For each of the 16 crystals that contain aluminium below, the formation energy, elastic constant C11, Debye temperature and mean nearest-neighbour distance were calculated with PET-OMat-S, using UPET.

```
crystal         structure  formation energy (eV/atom)  C11 (GPa)  elastic Debye temperature (K)  mean nearest-neighbour distance (Å)
Al5Sb3As2           I-4m2                     −0.2528     102.97                          311.4                                 2.59
HfAlCu       half-Heusler                     −0.2580     202.36                          338.7                                 2.59
AlGa2SbAs2          I-4m2                     −0.2922     107.05                          300.2                                 2.53
AlCuPt               P3m1                     −0.3626     192.80                          288.8                                 2.56
Al2Ni5Cu           I4/mmm                     −0.4172     304.30                          492.7                                 2.51
AlNi3          Cu3Au type                     −0.4329     246.05                          496.8                                 2.51
Al2NiCu           Heusler                     −0.4389     170.34                          445.7                                 2.53
Ta2AlC                R3m                     −0.5475     332.83                          422.6                                 2.35
Al2AsP              P-4m2                     −0.5482     139.35                          444.1                                 2.42
YAl2          cubic Laves                     −0.5493     163.77                          478.0                                 2.95
NbAl3Ni2           P4/mmm                     −0.5554     258.60                          515.5                                 2.55
LaAlGa              P-6m2                     −0.6035     141.04                          341.1                                 2.81
Zn2AlAgS4           I-42m                     −0.7868      90.08                          317.0                                 2.33
Sc3Al3Ga2Pt         P-62m                     −0.8295     175.93                          439.7                                 2.68
GaAlN2                R3m                     −0.9750     365.27                          735.2                                 1.92
YScAlN3              P3m1                     −1.5172     342.81                          682.5                                 2.23
```

The highest elastic constant C11 here belongs to GaAlN2 (365.27 GPa), and the lowest to Zn2AlAgS4 (90.08 GPa). The elastic constant C11 and the Debye temperature tend to go up and down together across the table. Al2AsP and AlCuPt run against this trend. The Debye temperature of Al2AsP is higher (444.1 K versus 288.8 K), while its elastic constant C11 is lower (139.35 GPa versus 192.80 GPa). YAl2 and HfAlCu also run against the trend: YAl2 has the higher Debye temperature (478.0 K against 338.7 K), yet its elastic constant C11 of 163.77 GPa is lower than that of HfAlCu (202.36 GPa). The 3 crystals that contain arsenic have a mean elastic constant C11 of 116.46 GPa. For the remainder the mean is 229.71 GPa. It should be borne in mind that such calculations do not establish whether all of these crystals can be made. Some are only on paper.